Calculated values of mean nearest-neighbour distance, minimum direct gap and density are given below for 12 crystals that contain oxygen. All were obtained with PBEsol using Quantum ESPRESSO 7.5.

```json
[
  {"crystal": "Na2Si2O5 (I4_1/a)", "mean nearest-neighbour distance (Å)": 1.78, "minimum direct gap (eV)": 4.151, "density (g/cm³)": 2.3},
  {"crystal": "NaHO (Pbcm)", "mean nearest-neighbour distance (Å)": 1.44, "minimum direct gap (eV)": 3.360, "density (g/cm³)": 2.3},
  {"crystal": "SrO (zinc blende)", "mean nearest-neighbour distance (Å)": 2.40, "minimum direct gap (eV)": 3.371, "density (g/cm³)": 4.0},
  {"crystal": "NaNbO3 (R-3)", "mean nearest-neighbour distance (Å)": 1.99, "minimum direct gap (eV)": 4.141, "density (g/cm³)": 4.2},
  {"crystal": "Zr2TiGeO8 (Cm)", "mean nearest-neighbour distance (Å)": 1.89, "minimum direct gap (eV)": 3.555, "density (g/cm³)": 4.6},
  {"crystal": "ScAlCu2O4 (P2/m)", "mean nearest-neighbour distance (Å)": 1.87, "minimum direct gap (eV)": 2.020, "density (g/cm³)": 4.9},
  {"crystal": "ZnBeO2 (I-42d)", "mean nearest-neighbour distance (Å)": 1.74, "minimum direct gap (eV)": 2.734, "density (g/cm³)": 4.9},
  {"crystal": "CaTeO4 (I4_1/a)", "mean nearest-neighbour distance (Å)": 1.94, "minimum direct gap (eV)": 2.059, "density (g/cm³)": 4.9},
  {"crystal": "Ba3VGa3Si2O14 (P321)", "mean nearest-neighbour distance (Å)": 1.85, "minimum direct gap (eV)": 2.003, "density (g/cm³)": 5.0},
  {"crystal": "Zr2TiO6 (I4/mmm)", "mean nearest-neighbour distance (Å)": 2.14, "minimum direct gap (eV)": 1.514, "density (g/cm³)": 5.9},
  {"crystal": "ScIn3O6 (P-3m1)", "mean nearest-neighbour distance (Å)": 2.11, "minimum direct gap (eV)": 1.381, "density (g/cm³)": 6.2},
  {"crystal": "W3MoO12 (P4/mmm)", "mean nearest-neighbour distance (Å)": 1.90, "minimum direct gap (eV)": 0.268, "density (g/cm³)": 6.3}
]
```

Where the density is higher, the minimum direct gap is, as a rule, smaller. This tendency is not followed by NaNbO3 and NaHO. Although NaNbO3 has the higher density (4.2 g/cm³ against 2.3 g/cm³), its minimum direct gap is larger (4.141 eV against 3.360 eV). The 3 crystals that contain sodium have a mean minimum direct gap of 3.884 eV, the others one of 2.101 eV.